**Calculated band gap, longitudinal speed of sound and elastic constant C44 for crystals of space group P3m1 that contain selenium**

We calculated band gap, longitudinal speed of sound and elastic constant C44 for 10 crystals of space group P3m1 that contain selenium with r2SCAN, using the unnamed plane-wave code. The table gives the results.

<table>
<tr><th>crystal</th><th>band gap (eV)</th><th>longitudinal speed of sound (km/s)</th><th>C44 (GPa)</th></tr>
<tr><td>Mg3Te2Se</td><td>2.52</td><td>4.1</td><td>12</td></tr>
<tr><td>Mg6TeSe5</td><td>2.26</td><td>4.5</td><td>15</td></tr>
<tr><td>ZnBeTeSe</td><td>1.84</td><td>4.6</td><td>29</td></tr>
<tr><td>ZnCd5Se3S3</td><td>1.10</td><td>4.0</td><td>15</td></tr>
<tr><td>Cd5HgSe3S3</td><td>0.60</td><td>3.7</td><td>14</td></tr>
<tr><td>Cd3TeSeS</td><td>0.34</td><td>3.6</td><td>13</td></tr>
<tr><td>Hg4TeSe3</td><td>0.00</td><td>2.9</td><td>11</td></tr>
<tr><td>CdHgTeSe</td><td>0.00</td><td>3.0</td><td>10</td></tr>
<tr><td>Hg3TeSeS</td><td>0.00</td><td>2.9</td><td>11</td></tr>
<tr><td>CdHg2Se3</td><td>0.00</td><td>3.1</td><td>12</td></tr>
</table>

Crystals with a larger band gap mostly have a higher longitudinal speed of sound. One exception is Mg3Te2Se compared with ZnBeTeSe: its band gap is larger (2.52 eV against 1.84 eV), but its longitudinal speed of sound is lower (4.1 km/s against 4.6 km/s). Of the crystals listed, 5 contain mercury. Their mean band gap is 0.12 eV, compared with 1.61 eV for the others.